The table below lists the mean nearest-neighbour distance and surface energy of 18 films that contain silicon, calculated with SevenNet-l3i5 in SevenNet 0.13.0.

| crystal | crystal structure | film | mean nearest-neighbour distance (Å) | surface energy (J/m²) |
|---|---|---|---|---|
| MoSi2C3(010) | Imm2 | 4.8 Å | 1.83 | 1.8 |
| CoNiSi2(010) | Pmc2_1 | 11.5 Å | 2.25 | 2.7 |
| Co2SiGe(001) | P2_1 | 9.0 Å | 2.29 | 1.6 |
| CoNiSi4(101) | P4/mmm | 6.2 Å | 2.29 | 1.3 |
| Co2NiSi6(11-20) | P-3m1 | 7.5 Å | 2.31 | 1.5 |
| TiNiSi(110) | half-Heusler | 3.9 Å | 2.33 | 1.9 |
| ZnSiAsP(11-20) | R3m | 7.8 Å | 2.35 | 0.4 |
| NiRu2Si6(100) | Immm | 3.9 Å | 2.37 | 1.5 |
| NiSi2(0001) | CdI2 type | 15.9 Å | 2.39 | 1.2 |
| Pt2Si(010) | Pnma | 5.5 Å | 2.42 | 1.4 |
| MgIr2Si(110) | Heusler | 4.2 Å | 2.44 | 1.2 |
| PdSi(001) | Pnma | 12.4 Å | 2.45 | 1.2 |
| MoSi2(100) | I4/mmm | 6.4 Å | 2.50 | 2.1 |
| WSiGe(100) | I4mm | 4.9 Å | 2.51 | 2.1 |
| NbWSi2Ge2(100) | C2/m | 4.1 Å | 2.62 | 0.8 |
| TiNbSi2(010) | Immm | 4.5 Å | 2.62 | 1.2 |
| Zr2SiGe(010) | P2_1/m | 5.8 Å | 2.64 | 1.5 |
| HfTaSi(110) | Fmmm | 8.9 Å | 2.67 | 2.1 |

The surface energy and the mean nearest-neighbour distance vary here without any evident relation to each other. Of all crystals in the table, CoNiSi2(010) has the highest surface energy (2.7 J/m²), and ZnSiAsP(11-20) has the lowest surface energy (0.4 J/m²).